# Results for crystals that contain oxygen: band gaps

The values below are band gaps of 13 crystals that contain oxygen, computed with evGW@r2SCAN as implemented in VASP. The crystal structures were relaxed beforehand with a different method, HSE06. The mean atomic mass requires no calculation beyond the formula itself.

\begin{tabular}{lrr}
\hline
crystal & mean atomic mass (u) & band gap (eV) \\
\hline
Na2CO3 (P6\_3/mmc) & 18 & 7.3 \\
Al2O3 (R-3c) & 20 & 10.1 \\
NaScO2 (R-3m) & 25 & 4.2 \\
Li8SnPbO8 (Amm2) & 28 & 4.9 \\
ZrTiO4 (I-4m2) & 34 & 4.9 \\
YScO3 (Pmn2\_1) & 36 & 4.4 \\
ScInO3 (Pmn2\_1) & 42 & 4.1 \\
Sr3MgO4 (Pm-3m) & 44 & 4.7 \\
LaAlCu2O4 (C2/m) & 45 & 2.9 \\
BaSr3O4 (Pm-3m) & 58 & 4.8 \\
YBiO3 (P-3m1) & 69 & 3.4 \\
KTlO (C2/m) & 86 & 2.5 \\
Bi2O3 (P-3m1) & 93 & 1.8 \\
\hline
\end{tabular}

Crystals with a larger band gap mostly have a lower mean atomic mass, though not without exception. BaSr3O4 has a larger band gap than NaScO2 (4.8 eV against 4.2 eV), yet its mean atomic mass is higher: 58 u against 25 u. The largest band gap in the table belongs to Al2O3 (10.1 eV), the smallest to Bi2O3 (1.8 eV).